For 7 germanium-doped crystals, we calculate the gap between filled and empty levels and maximum atomic spin moment with HSE06, running the calculations in VASP 6.6.1, and collect the results in the table below. All calculations start from crystal structures that r2SCAN has already relaxed.

```
crystal  crystal structure                      defect  gap between filled and empty levels (eV)  max. spin moment of an atom (μB)
PtS               P4_2/mmc  Ge-doped, cell of 32 atoms                                      0.48                              0.27
YAlO3                 Pnma  Ge-doped, cell of 40 atoms                                      1.43                              0.39
MgCN2                 R-3m  Ge-doped, cell of 64 atoms                                      1.09                              0.31
MgSiP2               I-42d  Ge-doped, cell of 40 atoms                                      1.10                              0.29
Bi2O3                 P31c  Ge-doped, cell of 40 atoms                                      1.80                              0.32
AlAs              wurtzite  Ge-doped, cell of 36 atoms                                      0.00                              0.14
TaInO4                P2/c  Ge-doped, cell of 24 atoms                                      0.64                              0.37
```

Between Ge-doped AlAs, at 0.00 eV, and Ge-doped Bi2O3, at 1.80 eV, lie the gaps between filled and empty levels of all the other crystals. Crystals with a larger maximum atomic spin moment mostly have a larger gap between filled and empty levels as well. The trend does not hold for Ge-doped TaInO4 and Ge-doped MgSiP2. The maximum atomic spin moment of Ge-doped TaInO4 (0.37 μB) exceeds that of Ge-doped MgSiP2 (0.29 μB), while the gap between filled and empty levels of Ge-doped TaInO4 (0.64 eV) is smaller than the 1.10 eV of Ge-doped MgSiP2. On average, the gap between filled and empty levels comes to 1.29 eV for the 3 crystals that contain oxygen and to 0.67 eV for the rest.